Change in volume per atom and distance to the site's neighbours computed for point defects in crystals that contain molybdenum

Here are 10 point defects in crystals that contain molybdenum. For each I give the change in volume per atom and distance to the site's neighbours as I calculated them at the r2SCAN level with the unnamed code.

| crystal | crystal structure | defect | change in volume (%) | mean distance to neighbours (Å) |
|---|---|---|---|---|
| ZnMoO4 | P2/c | In-doped, cell of 24 atoms | 2.54 | 2.153 |
| WMoSi4 | P2 | Ta-doped, cell of 36 atoms | 0.61 | 2.633 |
| NbMoN2 | Pmm2 | Hf-doped, cell of 32 atoms | 0.50 | 2.232 |
| InMo3Se3 | P6_3/m | 8.33% Cl | 0.09 | 2.643 |
| ReMoTe2S2 | Imm2 | 25% Sb | 2.15 | 2.670 |
| Ti3Al2Mo3C4 | P3m1 | 12.5% Sn | 0.90 | 2.928 |
| MoPbO4 | I4_1/a | W-doped, cell of 24 atoms | 0.20 | 1.787 |
| MoP2 | Cmc2_1 | Pt-doped, cell of 36 atoms | 0.81 | 2.560 |
| NiMoP2 | P6_3/mmc | Nb-doped, cell of 32 atoms | 0.59 | 2.570 |
| Mo | bcc | 3.12% W | 0.01 | 2.731 |

In this table, distance to the site's neighbours does not follow change in volume per atom in any consistent direction. The spread in change in volume per atom is set by In-doped ZnMoO4, at 2.54 %, and Mo with 3.12% W, at 0.01 %.